**Computed density and mean nearest-neighbour distance of selected crystals that contain zirconium**

Using VASP at the PBE+D3(BJ) level, we calculated the density and mean nearest-neighbour distance of 13 crystals that contain zirconium. The values are listed below. Unlike the other columns, the mean atomic mass was not calculated. It is fixed by the formula of each crystal.

| crystal | structure | mean atomic mass (u) | density (g/cm³) | mean nearest-neighbour distance (Å) |
|---|---|---|---|---|
| ZrHfTeSe3 | P2_1/m | 106 | 6.9 | 2.70 |
| ZrHf2Se6 | P-31m | 102 | 7.0 | 2.67 |
| ZrPbSe4 | P-3m1 | 102 | 6.7 | 2.78 |
| Zr2HfSe6 | P-31m | 93 | 6.3 | 2.67 |
| ZrHfVSe6 | P3m1 | 88 | 6.5 | 2.62 |
| ZrNbSe4 | P-3m1 | 83 | 6.2 | 2.64 |
| ZrSe2 | I4_1/amd | 83 | 5.5 | 2.65 |
| ZrSn3Se4S4 | P3m1 | 74 | 5.2 | 2.64 |
| Zr3VSe6S2 | Pm | 72 | 5.3 | 2.55 |
| Zr2TeS3 | P3m1 | 68 | 4.7 | 2.61 |
| ZrBr2Cl2 | P-1 | 64 | 3.5 | 2.46 |
| Zr2Sn2SeS7 | P3m1 | 60 | 4.4 | 2.58 |
| ZrS2 | P6_3/mmc | 52 | 4.0 | 2.58 |

ZrPbSe4 has the largest mean nearest-neighbour distance in the table, at 2.78 Å, whereas the smallest mean nearest-neighbour distance belongs to ZrBr2Cl2, at 2.46 Å. As the mean nearest-neighbour distance becomes larger, the mean atomic mass mostly becomes higher too, with some exceptions. ZrS2 and ZrBr2Cl2 go against this tendency. The mean nearest-neighbour distance is larger for ZrS2 (2.58 Å) than for ZrBr2Cl2 (2.46 Å), whereas the mean atomic mass of ZrS2, 52 u, is lower than that of ZrBr2Cl2, 64 u.